# Crystals of two elements: density, mean nearest-neighbour distance and formation energy

Listed: 10 crystals of two elements, with their density, mean nearest-neighbour distance and formation energy from rev-vdW-DF2 calculations in Quantum ESPRESSO.

```
crystal            density (g/cm³)  mean nearest-neighbour distance (Å)  formation energy (eV/atom)
NaC12 (P6/mmm)               2.251                                 1.53                     -0.0307
SiC (P6_3/mmc)               2.288                                 1.79                      0.2558
TiSe5 (Cmcm)                 5.032                                 2.52                     -0.5880
Sb2S3 (Pnma)                 4.614                                 2.55                     -0.3802
GeSe (Pnma)                  5.328                                 2.58                     -0.2524
GaSb (Pa-3)                  5.929                                 2.66                     -0.0500
ReTe2 (Pa-3)                10.414                                 2.70                      0.2844
TiW4 (R-3m)                 16.461                                 2.72                     -0.1132
ReW4 (R-3m)                 19.482                                 2.72                      0.0373
MoTe2 (CdI2 type)            7.564                                 2.75                     -0.0498
```

In most cases, the crystal with the higher density also has the larger mean nearest-neighbour distance. Counterexample: TiW4 and MoTe2. Density: 16.461 g/cm³ and 7.564 g/cm³. Mean nearest-neighbour distance: 2.72 Å and 2.75 Å. So TiW4 has the higher density and yet the smaller mean nearest-neighbour distance.